**Calculated density, mean nearest-neighbour distance and maximum atomic spin moment for crystals of space group R-3m that contain oxygen**

The table lists density, mean nearest-neighbour distance and maximum atomic spin moment for 7 crystals of space group R-3m that contain oxygen. All values were calculated with PBEsol in VASP 6.6.1.

```
crystal     density (g/cm³)  mean nearest-neighbour distance (Å)  max. spin moment of an atom (μB)
Ca3Mn2O8                3.7                               1.8221                              1.58
NaMn4O8                 3.9                               1.9467                              2.61
CaCr4O8                 4.0                               1.9665                              2.55
ScAl3Cu2O8              4.5                               1.9342                              0.61
LiCuO2                  5.0                               2.0219                              0.86
KGdO2                   5.8                               2.4440                              6.77
Fe7O8                   5.9                               2.0590                              3.60
```

Of all the crystals here, Fe7O8 has the highest density. Its value is 5.9 g/cm³. The lowest density is that of Ca3Mn2O8, 3.7 g/cm³. Crystals with a larger mean nearest-neighbour distance mostly have a higher density as well. The trend is not strict. One exception is NaMn4O8 compared with ScAl3Cu2O8. The mean nearest-neighbour distance of NaMn4O8 is larger (1.9467 Å against 1.9342 Å). Its density, 3.9 g/cm³, is still lower than the 4.5 g/cm³ of ScAl3Cu2O8.